Listed are 7 crystals of space group Pmm2. For each, Debye temperature, shear modulus, density and longitudinal speed of sound were calculated with PBE, using the unnamed code.

```
crystal,elastic Debye temperature (K),shear modulus (GPa),density (g/cm³),longitudinal speed of sound (km/s)
NbVN2,854.2,224.46,7.258,9.2
TaNb3N4,729.0,237.06,9.777,8.1
KLaSn2O6,493.2,78.80,6.130,6.2
SrCaHf2O6,397.0,56.38,6.743,5.6
In2CuAg4Pd,195.2,22.25,9.722,3.6
LiInTeO,190.9,12.82,4.995,3.2
SrHgPI,157.5,12.77,5.197,2.7
```

Shear modulus and density tend to rise together across the table. KLaSn2O6 departs from the tendency relative to In2CuAg4Pd: shear modulus 78.80 GPa against 22.25 GPa, density 6.130 g/cm³ against 9.722 g/cm³. Its density is thus lower although its shear modulus is higher. Density: maximum 9.777 g/cm³ for TaNb3N4, minimum 4.995 g/cm³ for LiInTeO. Crystals that contain oxygen (3 entries) have a mean density of 5.956 g/cm³, the others one of 7.989 g/cm³.

Calculations like these do not establish that every listed crystal can be made. Some are known only on paper.